**Young's modulus and Debye temperature of crystals of space group R3m from calculation**

Calculations with tblite at the GFN1-xTB level yielded the Young's modulus and Debye temperature reported below for 10 crystals of space group R3m.

| crystal | Young's modulus (GPa) | elastic Debye temperature (K) |
|---|---|---|
| Al3Ga4As7 | 74 | 292.6 |
| Al5B2As5P2 | 65 | 318.6 |
| Ge5Sn4Pb | 51 | 194.0 |
| Al2In3P4N | 71 | 306.3 |
| In5AsP4 | 61 | 243.1 |
| AlGa3InP5 | 92 | 365.4 |
| Si4SnC5 | 303 | 790.5 |
| Al7As3P4 | 87 | 403.9 |
| Al4As3P | 79 | 350.9 |
| Ge5Sn2C | 63 | 241.8 |

- In general, a higher Young's modulus goes along with a higher Debye temperature in this set.
- Not all pairs follow the trend. For Al3Ga4As7, the Young's modulus is higher than for Al5B2As5P2 (74 GPa against 65 GPa), while the Debye temperature of Al3Ga4As7 (292.6 K) is lower than that of Al5B2As5P2 (318.6 K).
- The 3 crystals that contain tin have a mean Young's modulus of 139 GPa, while the remaining ones average 76 GPa.
- The Young's modulus is highest for Si4SnC5 (303 GPa) and lowest for Ge5Sn4Pb (51 GPa).